## Maximum atomic spin moment and gap between filled and empty levels of point defects in crystals that contain silicon

The maximum atomic spin moment and gap between filled and empty levels reported here for 10 point defects in crystals that contain silicon are calculated values. I obtained them with PBEsol, as implemented in VASP, and list them in the table.

```
crystal,crystal structure,defect,max. spin moment of an atom (μB),gap between filled and empty levels (eV)
SiGeO4,Cmmm,"V-doped, cell of 24 atoms",0.98,0.576
TiSi5N8,Pm,"O-doped, cell of 28 atoms",0.43,0.000
ZrSiO4,F-43m,"B-doped, cell of 24 atoms",0.17,0.000
Mg2SiSnN4,I-4,"Al-doped, cell of 32 atoms",0.08,0.000
Si3N4,P31c,"N vacancy (site 2 of 4), cell of 27 atoms",0.10,0.000
Si5GeN8,R-3m,"N interstitial, cell of 29 atoms",0.44,0.400
SiO2,C222_1,"Si vacancy, cell of 35 atoms",0.70,0.480
SiGe2SnO8,C2,"Bi-doped, cell of 24 atoms",0.24,0.246
Si2N2O,Cmc2_1,"middle pair of Nb dopants, cell of 40 atoms",0.71,0.359
SnSiO4,P2_1,"Ta-doped, cell of 24 atoms",0.25,0.000
```

Splitting the table, the 3 crystals that contain germanium average 0.407 eV in gap between filled and empty levels, while the others average 0.120 eV. Crystals with a larger maximum atomic spin moment tend to have a larger gap between filled and empty levels as well, although the trend is not strict. The trend breaks down for O-doped TiSi5N8 relative to Bi-doped SiGe2SnO8. Its maximum atomic spin moment is larger, at 0.43 μB against 0.24 μB, but its gap between filled and empty levels is smaller, at 0.000 eV against 0.246 eV.